The change in volume per atom and distance to the site's neighbours of point defects in crystals that contain aluminium

Using UPET, the change in volume per atom and distance to the site's neighbours of 15 point defects in crystals that contain aluminium were calculated with PET-OMat-S. The results are set out in the table below.

| crystal | crystal structure | defect | change in volume (%) | mean distance to neighbours (Å) |
|---|---|---|---|---|
| AlGa2InAs4 | P-4m2 | Ti-doped, cell of 32 atoms | −0.98 | 2.512 |
| Al3Ga2InAs6 | Pm | Zn-doped, cell of 24 atoms | −0.29 | 2.485 |
| AlAs | rock salt | 12.5% Zn | −0.08 | 2.671 |
| AlGa3AsN3 | P3m1 | 5.56% C | 0.17 | 1.986 |
| AlCuO2 | P6_3/mmc | Pt-doped, cell of 32 atoms | 0.58 | 2.009 |
| Nb2AlCu | Pmmm | 25% Zn, +1% biaxial strain in the (001) plane | 0.65 | 2.840 |
| AlIn2AsP2 | P3m1 | Si-doped, cell of 24 atoms | 0.76 | 2.511 |
| Al2Ga4As3P3 | P3m1 | Ge-doped, cell of 36 atoms | 0.92 | 2.453 |
| ScAlN2 | R-3m | C-doped, cell of 28 atoms | 1.04 | 2.157 |
| Al4NiPt2Ir | Pmm2 | 6.25% Cd | 1.80 | 2.908 |
| Al2O3 | C2/m | Zr-doped, cell of 30 atoms | 2.85 | 1.959 |
| Al2CuO4 | spinel | Sb-doped, cell of 28 atoms | 4.44 | 2.099 |
| YAlO3 | R3 | 8.33% P | 4.58 | 2.576 |
| Li2VAlO4 | P2/m | Hg-doped, cell of 32 atoms | 5.38 | 2.315 |
| Al2Fe | I4/mmm | 20% Ag | 7.12 | 2.685 |

Knowing the change in volume per atom of a crystal in this table tells us little about its distance to the site's neighbours. Averaged over the 6 crystals that contain arsenic, the change in volume per atom is 0.08 %. Over the remaining crystals it is 3.16 %.